**Calculated density and lattice parameter a for crystals of space group P4/nmm**

We now look at 14 crystals of space group P4/nmm. Their density and lattice parameter a, as given below, come from optB88-vdW calculations carried out in VASP.

```
crystal  density (g/cm³)  a (Å)
SnSO                5.66  3.585
Bi                  9.92  4.630
PbO                 8.97  4.049
BaAlGeF             4.77  4.258
ThBrN               8.38  4.111
BaGaGeF             5.53  4.308
InSb                6.84  3.272
TiCu                6.47  3.113
CuI                 5.88  4.112
RbCdSb              5.15  4.941
PtSO               10.29  3.654
MoSO                5.64  3.261
AlSb                5.22  3.159
AgI                 6.14  4.455
```

For this set of crystals, the lattice parameter a and the density vary without any clear link between them. The density ranges from 4.77 g/cm³ for BaAlGeF up to 10.29 g/cm³ for PtSO. The lattice parameter a of ThBrN (4.111 Å) is close to that of CuI (4.112 Å). Their density, however, is quite different, 8.38 g/cm³ for ThBrN and 5.88 g/cm³ for CuI.